Table contents: densities of states near the Fermi level of 8 crystals of space group P-6m2 that contain carbon, from r2SCAN calculations performed with GPAW 26.7.0. Geometries were taken from a preceding PBEsol relaxation. Mean atomic masses are derived from the formulae and do not result from the calculations.

| crystal | mean atomic mass (u) | DOS within 0.2 eV of the Fermi level (states/eV per atom) |
|---|---|---|
| Na2GaBC2 | 25.09 | 0.12 |
| NbVC2 | 41.97 | 0.48 |
| Ti4AlInC2 | 44.66 | 0.29 |
| Na2TlBC2 | 47.53 | 0.24 |
| Ca3VAs2C | 47.58 | 0.49 |
| Ca3ZrAs2C | 53.33 | 0.30 |
| ZrTiMoC | 61.76 | 0.88 |
| ZrTiWC | 83.74 | 0.80 |

The data show a general trend of density of states near the Fermi level rising with mean atomic mass. For Na2TlBC2 and NbVC2 the trend does not hold: Na2TlBC2 has the higher mean atomic mass (47.53 u, 41.97 u for NbVC2), and its density of states near the Fermi level of 0.24 states/eV per atom is lower than the 0.48 states/eV per atom of NbVC2. Mean density of states near the Fermi level: 0.66 states/eV per atom for the 3 crystals that contain zirconium, 0.32 states/eV per atom for the rest.